Table of band gap, density and volume per atom for crystals of space group P-43m

For 11 crystals of space group P-43m, the band gap, density and volume per atom were calculated at the PW91 level using SIESTA. The results are collected in the following table.

\begin{tabular}{lrrr}
\hline
crystal & band gap (eV) & density (g/cm³) & volume per atom (Å³) \\
\hline
Au4NF & 0.0 & 11.792 & 19.266 \\
Si4GeC3 & 0.0 & 3.495 & 13.127 \\
Ge5C3 & 0.0 & 5.483 & 15.111 \\
Si3Ge5 & 0.3 & 4.072 & 22.805 \\
ZnCd3Te4 & 0.8 & 5.590 & 33.902 \\
Zn3CdTe4 & 1.0 & 5.537 & 30.701 \\
Na3CuBr4 & 1.9 & 2.974 & 31.553 \\
Na3CuCl4 & 2.0 & 2.129 & 26.743 \\
Na3CuI4 & 2.4 & 3.372 & 39.405 \\
Na3LiI4 & 4.0 & 2.821 & 42.928 \\
Na3LiBr4 & 4.4 & 2.427 & 33.833 \\
\hline
\end{tabular}

Reading down the volume per atom column, the largest value is that of Na3LiI4, 42.928 Å³, and the smallest value is that of Si4GeC3, 13.127 Å³. In general, the larger the volume per atom, the larger the band gap, although the trend is not strict. Compare ZnCd3Te4 and Na3CuCl4: the volume per atom is 33.902 Å³ for ZnCd3Te4 and 26.743 Å³ for Na3CuCl4, so ZnCd3Te4 has the larger volume per atom. Its band gap, however, is smaller: 0.8 eV against 2.0 eV. Band gaps calculated with PW91 are usually smaller than measured ones.